Crystals that contain boron compared by band gap, density and volume per atom

Listed below are band gap, density and volume per atom of 8 crystals that contain boron. Every value was calculated with optB88-vdW using SIESTA.

| crystal | structure | band gap (eV) | density (g/cm³) | volume per atom (Å³) |
|---|---|---|---|---|
| BN | Fmm2 | 3.24 | 2.32 | 8.89 |
| BPO4 | P3_121 | 7.20 | 3.08 | 9.50 |
| Al2BN3 | Cmc2_1 | 4.85 | 3.29 | 8.98 |
| CaGeBN | P4/nmm | 0.00 | 3.95 | 14.46 |
| GaB2As3 | P3m1 | 0.50 | 5.01 | 17.46 |
| GaBN2 | R3m | 3.01 | 5.06 | 8.90 |
| InBN2 | P-6m2 | 0.00 | 5.16 | 12.37 |
| InB5SbN5 | P3m1 | 0.00 | 5.30 | 9.41 |

A tendency is clear: where the density is higher, the band gap is mostly smaller. GaBN2 runs against this: its density is higher than that of CaGeBN (5.06 g/cm³ against 3.95 g/cm³), yet its band gap, 3.01 eV, is larger than the 0.00 eV of CaGeBN.

At the top of the range, InB5SbN5 reaches a density of 5.30 g/cm³. At the bottom stands BN with 2.32 g/cm³. A clear contrast appears between GaBN2 and InBN2: nearly equal in density (5.06 g/cm³, 5.16 g/cm³), they differ in band gap (3.01 eV, 0.00 eV).